### Films with (11-20) faces compared by band gap and electron affinity

For 13 films with (11-20) faces, the band gap and electron affinity were computed at the LDA level with Quantum ESPRESSO 7.5. The table gives the results. All crystals entered the calculations in structures previously relaxed with PBE.

\begin{tabular}{lrrrr}
\hline
crystal & crystal structure & film & band gap (eV) & electron affinity (eV) \\
\hline
Pb2SeS(11-20) & R-3m & 8.6 Å & 1.2 & 3.8 \\
BaCO3(11-20) & R3m & 10.8 Å & 3.9 & 1.6 \\
Rb2PdC2(11-20) & P-3m1 & 10.9 Å & 1.1 & 1.5 \\
GaInSb2(11-20) & P3m1 & 9.1 Å & 0.9 & 4.1 \\
Hg2SeS(11-20) & P3m1 & 8.7 Å & 0.8 & 5.1 \\
CdSiN2(11-20) & R3m & 9.5 Å & 0.3 & 5.1 \\
Mg2SeS(11-20) & R3m & 8.3 Å & 2.7 & 3.7 \\
GaInAsP(11-20) & R3m & 8.3 Å & 1.0 & 4.3 \\
Al5SbAs3P(11-20) & R3m & 8.2 Å & 0.9 & 4.4 \\
Zn4CdTe2S3(11-20) & R3m & 8.3 Å & 1.5 & 4.2 \\
CdS(11-20) & wurtzite & 8.4 Å & 1.6 & 4.7 \\
MgBeO2(11-20) & P3m1 & 4.5 Å & 3.3 & 2.5 \\
ZnBeTeS(11-20) & R3m & 7.8 Å & 1.9 & 3.7 \\
\hline
\end{tabular}

Crystals that contain cadmium (3 in the table) reach a mean electron affinity of 4.7 eV, compared with 3.5 eV for the rest. The table shows a tendency for the electron affinity to drop as the band gap rises. An exception appears between CdS(11-20) (band gap 1.6 eV, electron affinity 4.7 eV) and GaInSb2(11-20) (band gap 0.9 eV, electron affinity 4.1 eV). The band gap is larger for CdS(11-20), but its electron affinity is larger. A further exception is Mg2SeS(11-20): its band gap of 2.7 eV is larger than the 1.1 eV of Rb2PdC2(11-20), yet its electron affinity (3.7 eV) is larger than that of Rb2PdC2(11-20) (1.5 eV).